### Computed lattice parameter a and density of crystals of space group R-3m that contain antimony

This entry collects lattice parameter a and density of 9 crystals of space group R-3m that contain antimony, each obtained with vdW-DF-C09 in SIESTA 5.4.2.

| crystal | a (Å) | density (g/cm³) |
|---|---|---|
| LiSbBr4 | 4.1022 | 4.7 |
| Sb2Se3 | 4.0657 | 5.9 |
| Sb10S3 | 4.2335 | 6.0 |
| GeSb2Se4 | 3.9767 | 6.1 |
| Sb10Se3 | 4.2785 | 6.3 |
| Sb2Te3 | 4.3316 | 6.4 |
| Sb10Te3 | 4.3587 | 6.5 |
| Sb | 4.3640 | 6.6 |
| InSb | 4.2964 | 7.0 |

As a rule, though not strictly, lattice parameters a and densities rise together in this table. The tendency does not hold for LiSbBr4 and GeSb2Se4. With a larger lattice parameter a (4.1022 Å against 3.9767 Å), LiSbBr4 still has a lower density (4.7 g/cm³ against 6.1 g/cm³). Another counterexample comes from Sb10Te3, whose lattice parameter a (4.3587 Å) is larger than that of InSb (4.2964 Å). Its density, however, is lower, at 6.5 g/cm³ versus 7.0 g/cm³ for InSb.